Calculated maximum gap near the Fermi level and maximum atomic spin moment of point defects in crystals that contain cadmium

Calculations with mBJ in VASP provide the maximum gap near the Fermi level and maximum atomic spin moment of 8 point defects in crystals that contain cadmium, which are set out in the table below. Structural relaxation had been performed earlier with PBE, and the resulting crystal structures were used as they were.

```
crystal    crystal structure                                              defect  max. gap near the Fermi level (eV)  max. spin moment of an atom (μB)
MgCdSn2O6                 R3                          Ag-doped, cell of 40 atoms                                 1.7                             0.498
MgZn4CdO6                 Cm                    F interstitial, cell of 25 atoms                                 2.6                             0.161
Cd2SeS                  P3m1  11.1% As, −2.4% biaxial strain in the (0001) plane                                 1.4                             0.306
Zn2CdS3                 P3m1                                            8.33% As                                 2.2                             0.336
Li2CdSnS4             Pmn2_1                          Cl-doped, cell of 32 atoms                                 1.4                             0.310
MgZn2CdO4               Amm2                                              25% Fe                                 0.9                             3.621
CdTe                wurtzite                 Cd-on-Te antisite, cell of 36 atoms                                 1.2                             0.136
ZnCd2SeS2               P3m1                                            12.5% As                                 1.5                             0.348
```

Within this set, the F interstitial in MgZn4CdO6 has the largest maximum gap near the Fermi level, at 2.6 eV, whereas MgZn2CdO4 with 25% Fe has the smallest maximum gap near the Fermi level, at 0.9 eV. No clear relation between the maximum gap near the Fermi level and the maximum atomic spin moment emerges from these results.